## Films with (001) faces: mean nearest-neighbour distance and surface energy

Below are 11 films with (001) faces with their mean nearest-neighbour distance and surface energy. All values come from PET-OMat-S+D3(BJ) calculations run in UPET.

```
crystal	crystal structure	film	mean nearest-neighbour distance (Å)	surface energy (J/m²)
HfVO4(001)	P2_1	14.9 Å	1.9882	2.722
Hg2P3Cl(001)	C2/c	15.0 Å	2.4159	0.744
YP5(001)	P2_1/m	15.5 Å	2.2808	1.609
CaSnO3(001)	Pnma	11.2 Å	2.1122	1.459
RbCl(001)	rock salt	13.1 Å	3.2877	0.194
RhSb2(001)	P2_1/c	6.0 Å	2.5825	0.972
W2MoSi6(001)	C222	6.6 Å	2.5436	2.583
CdS(001)	rock salt	8.1 Å	2.6788	0.577
Sc2AlN3(001)	Immm	18.5 Å	2.0951	3.110
InAs(001)	Pa-3	11.1 Å	2.6181	0.604
MgTa2O6(001)	P4_2/mnm	18.4 Å	1.9493	2.317
```

Crystals with a higher surface energy mostly have a smaller mean nearest-neighbour distance. W2MoSi6(001) and CaSnO3(001) break the pattern. W2MoSi6(001) has the higher surface energy, 2.583 J/m² to 1.459 J/m², but its mean nearest-neighbour distance is larger, 2.5436 Å to 2.1122 Å. At the two ends of the mean nearest-neighbour distance range are RbCl(001), with 3.2877 Å, and MgTa2O6(001), with 1.9493 Å.